Calculated maximum atomic spin moment and maximum gap near the Fermi level for point defects in crystals that contain oxygen

For 6 point defects in crystals that contain oxygen we calculated the maximum atomic spin moment and maximum gap near the Fermi level with optPBE-vdW in VASP 6.6.1, and the table collects those values. Before these calculations, the crystal structures had already been relaxed with r2SCAN.

| crystal | crystal structure | defect | max. spin moment of an atom (μB) | max. gap near the Fermi level (eV) |
|---|---|---|---|---|
| SiO2 | I-42d | 25% Li | 0.6 | 3.71 |
| Sr3V2O8 | R-3m | Rb-doped, cell of 52 atoms | 0.1 | 3.62 |
| Ba3MgTaNbO9 | P3m1 | Nb interstitial, cell of 31 atoms | 1.6 | 1.53 |
| SrRuP2O8 | C2/m | As-doped, cell of 36 atoms | 1.4 | 1.13 |
| Ba2TiPbO6 | Fm-3m | N-doped, cell of 30 atoms | 0.5 | 0.62 |
| CuMoO4 | P-1 | F-doped, cell of 24 atoms | 0.5 | 0.54 |

Maximum gap near the Fermi level and maximum atomic spin moment don't seem to be connected in any clear way for these crystals.